The table lists the density, mean nearest-neighbour distance, formation energy and maximum zone-centre phonon frequency without LO shift of 13 crystals that contain bromine, calculated with SevenNet-0 in SevenNet.

| crystal | structure | density (g/cm³) | mean nearest-neighbour distance (Å) | formation energy (eV/atom) | max. phonon at Γ, no LO shift (cm⁻¹) |
|---|---|---|---|---|---|
| Ca2Br2O | Cmmm | 3.6 | 2.62 | -2.2767 | 399 |
| RbCaBr3 | cubic perovskite | 3.2 | 3.11 | -2.0538 | 188 |
| Cs2LiLaBr6 | Fm-3m | 3.9 | 3.06 | -1.9763 | 165 |
| CsRb3Br2Cl2 | I4/mmm | 3.1 | 3.42 | -1.9432 | 97 |
| Li5Br4F | I4/mmm | 3.1 | 2.40 | -1.7469 | 329 |
| BaSbBr | Fmmm | 4.8 | 3.11 | -1.3646 | 192 |
| K6IBrO2 | P4/mmm | 2.6 | 2.88 | -1.3586 | 300 |
| RbCdBr3 | cubic perovskite | 4.2 | 3.02 | -1.3219 | 135 |
| CaSbBr | Fmmm | 4.4 | 2.93 | -1.1904 | 169 |
| Ag3Br2F | P-3m1 | 6.5 | 2.73 | -0.6037 | 172 |
| Cu5AuBr6 | P3m1 | 5.7 | 2.45 | -0.2720 | 201 |
| Ni2PBr | P-6m2 | 6.2 | 2.40 | -0.2354 | 333 |
| Ag3HBr2 | P-3m1 | 6.7 | 2.61 | -0.0629 | 369 |

Crystals with a higher formation energy tend to have a higher density as well, though not without exceptions. One departure from this is found for K6IBrO2 compared with Ca2Br2O. The formation energy is higher for K6IBrO2 (-1.3586 eV/atom against -2.2767 eV/atom), but the density is lower (2.6 g/cm³ against 3.6 g/cm³).